Here are 14 films that contain oxygen with their band gap, electron affinity and ionisation energy. Every value comes from a PBE+D3(BJ) calculation in CP2K. Before these calculations, the structures had been relaxed with PBE.

```
crystal          crystal structure    film  band gap (eV)  electron affinity (eV)  ionisation energy (eV)
SiO2(0001)                  P3_221  11.0 Å           4.25                     4.2                    8.47
KBrO3(11-20)                   R3m  12.1 Å           4.13                     2.5                    6.64
BaMgC2O6(11-20)               R-3m   7.6 Å           3.79                     2.6                    6.35
LiAlO2(11-20)                 R-3m   7.1 Å           3.26                     2.4                    5.66
CsLiTeO4(100)                  I-4  15.1 Å           2.62                     4.1                    6.70
SnSiO4(100)                   P2_1   9.3 Å           2.56                     5.5                    8.09
ZnSnO3(0001)                   R-3   4.8 Å           2.39                     4.5                    6.89
MgZnO2(11-20)                 P3m1   8.2 Å           2.10                     3.6                    5.73
MgZn5O6(10-10)                P31m   4.9 Å           1.90                     4.3                    6.24
NaSbO3(10-11)                  R-3  18.0 Å           1.63                     4.7                    6.30
LaCuSO(100)                 P4/nmm   4.0 Å           1.43                     2.9                    4.29
Mg2ZnO3(001)                  Immm   9.1 Å           1.35                     3.0                    4.40
ZnCdO2(11-20)                  R3m   6.9 Å           0.93                     4.9                    5.80
Cs2O(11-20)                   R-3m   8.5 Å           0.63                     1.4                    2.02
```

SiO2(0001) has the largest band gap in the table, 4.25 eV, while Cs2O(11-20) has the smallest, 0.63 eV. A higher ionisation energy usually comes with a larger band gap here, with some exceptions. Compare NaSbO3(10-11) and LiAlO2(11-20). The ionisation energy of NaSbO3(10-11) is higher (6.30 eV against 5.66 eV), but its band gap is smaller (1.63 eV against 3.26 eV). Same ionisation energy roughly, 6.35 eV for BaMgC2O6(11-20) and 6.24 eV for MgZn5O6(10-10), but a clear gap in band gap, 3.79 eV against 1.90 eV.